A table of computed band gap, Young's modulus, Poisson's ratio and mean nearest-neighbour distance for crystals that contain magnesium

The table lists 6 crystals that contain magnesium with their band gap, Young's modulus, Poisson's ratio and mean nearest-neighbour distance. We calculated these values with rVV10, using VASP.

| crystal | structure | band gap (eV) | Young's modulus (GPa) | Poisson's ratio | mean nearest-neighbour distance (Å) |
|---|---|---|---|---|---|
| MgH2O2 | P-3m1 | 4.2 | 101.08 | 0.210 | 1.20 |
| Mg2AsPSe6 | R3 | 1.3 | 42.10 | 0.258 | 2.40 |
| MgAsSe3 | R-3 | 1.1 | 41.16 | 0.264 | 2.46 |
| Mg3BN3 | P4/mmm | 0.2 | 142.46 | 0.296 | 1.76 |
| MgGa2Se4 | R-3m | 0.0 | 44.18 | 0.297 | 2.46 |
| MgSc2Se4 | R-3m | 1.4 | 23.89 | 0.382 | 2.57 |

A larger mean nearest-neighbour distance usually goes with a lower Young's modulus in this set. An exception appears for Mg3BN3 and MgH2O2. Their mean nearest-neighbour distances are 1.76 Å and 1.20 Å, so the mean nearest-neighbour distance of Mg3BN3 is larger. Their Young's moduli are 142.46 GPa and 101.08 GPa, so the Young's modulus of Mg3BN3 is higher. Mg3BN3 has the highest Young's modulus in the table, at 142.46 GPa. MgSc2Se4 has the lowest, at 23.89 GPa.